Calculated density and volume per atom of crystals that contain hafnium

For 8 crystals that contain hafnium, the density and volume per atom were computed with MACE-MPA-0+D3(BJ) in MACE 0.3.16, and the results appear in the table.

```
crystal             density (g/cm³)  volume per atom (Å³)
Hf3SnO8 (I-42m)               9.636                  11.2
ZrHf2O6 (P-3m1)               9.212                  10.9
HfSnO4 (I4_1/a)               8.741                  11.4
ZrHfSe4 (Pc)                  7.325                  22.1
HfSnSe4 (P-3m1)               6.711                  25.3
Sr2HfTiO6 (P4/mmm)            6.335                  13.0
HfTi2VO8 (Pmm2)               6.240                  10.0
Sr4Zr3HfO12 (P4/m)            5.881                  14.0
```

The volume per atom ranged from 10.0 Å³ for HfTi2VO8 to 25.3 Å³ for HfSnSe4. There was no obvious pattern connecting the volume per atom to the density in this set. To get a density, the mean atomic mass was divided by the volume per atom. When the mass was in u and the volume in Å³, a factor of 1.6605 converted the result to g/cm³.